For 9 films with (0001) faces, the table lists mean nearest-neighbour distance, electron affinity and band gap. These are calculated values, obtained with LDA in CP2K.

\begin{tabular}{lrrrrr}
\hline
crystal & crystal structure & film & mean nearest-neighbour distance (Å) & electron affinity (eV) & band gap (eV) \\
\hline
Te(0001) & P3\_121 & 5.9 Å & 3.0425 & 5.194 & 0.53 \\
MgSnO3(0001) & R-3 & 18.8 Å & 2.0001 & 3.217 & 2.98 \\
Si15Sb2N18(0001) & – & 7 Å, Sb at the surface & 1.7891 & 4.082 & 1.40 \\
Al2O3(0001) & – & 13 Å, Al at the surface & 1.8082 & 1.751 & 5.26 \\
B6P(0001) & R-3m & 7.9 Å & 1.7121 & 4.432 & 1.14 \\
AlCoO3(0001) & R-3 & 8.6 Å & 1.7975 & 5.253 & 1.25 \\
Al5InO9(0001) & – & 13 Å, In at the surface & 1.8353 & 2.757 & 2.23 \\
Si3N4(0001) & P6\_3/m & 4.4 Å & 1.6547 & 4.773 & 1.41 \\
Cu3AgO2(0001) & – & 12 Å, O at the surface & 1.8680 & 4.787 & 0.82 \\
\hline
\end{tabular}

The band gap ranges from 0.53 eV for Te(0001) up to 5.26 eV for Al2O3(0001). On the whole, crystals with a larger band gap have a smaller electron affinity, though not without exceptions. The trend breaks down for AlCoO3(0001) and Cu3AgO2(0001). Although AlCoO3(0001) has the larger band gap of the two (1.25 eV and 0.82 eV), its electron affinity is larger than that of Cu3AgO2(0001) (5.253 eV and 4.787 eV).